Listed below are 8 crystals of space group P1. Their lattice parameter b, volume per atom and density were calculated in SevenNet with SevenNet-0+D3(BJ). The mean atomic mass is not calculated but taken from the formula.

```json
[
  {"crystal": "Li4SiGe3O10", "b (Å)": 5.916, "volume per atom (Å³)": 12.34, "mean atomic mass (u)": 24.10, "density (g/cm³)": 3.242},
  {"crystal": "ZnBe2Cd3Te6", "b (Å)": 7.510, "volume per atom (Å³)": 28.62, "mean atomic mass (u)": 98.85, "density (g/cm³)": 5.735},
  {"crystal": "ZnBe2Cd3O6", "b (Å)": 5.649, "volume per atom (Å³)": 11.97, "mean atomic mass (u)": 43.05, "density (g/cm³)": 5.972},
  {"crystal": "ZnCd3SeS3", "b (Å)": 7.888, "volume per atom (Å³)": 24.51, "mean atomic mass (u)": 72.22, "density (g/cm³)": 4.892},
  {"crystal": "ZnBe2Cd3Se6", "b (Å)": 7.008, "volume per atom (Å³)": 23.17, "mean atomic mass (u)": 74.54, "density (g/cm³)": 5.342},
  {"crystal": "ZnBe2Cd3S6", "b (Å)": 6.660, "volume per atom (Å³)": 19.87, "mean atomic mass (u)": 51.08, "density (g/cm³)": 4.270},
  {"crystal": "Al5InAs3P3", "b (Å)": 6.892, "volume per atom (Å³)": 22.23, "mean atomic mass (u)": 47.28, "density (g/cm³)": 3.532},
  {"crystal": "SiO2", "b (Å)": 7.111, "volume per atom (Å³)": 17.17, "mean atomic mass (u)": 20.03, "density (g/cm³)": 1.937}
]
```

On the whole, the larger the lattice parameter b, the larger the volume per atom. For SiO2 the lattice parameter b is larger than for Al5InAs3P3 (7.111 Å, 6.892 Å), but the volume per atom is smaller (17.17 Å³, 22.23 Å³). Crystals that contain oxygen (3 of them) average 6.225 Å in lattice parameter b, against 7.192 Å for the others. Lattice parameter b is largest for ZnCd3SeS3 (7.888 Å) and smallest for ZnBe2Cd3O6 (5.649 Å).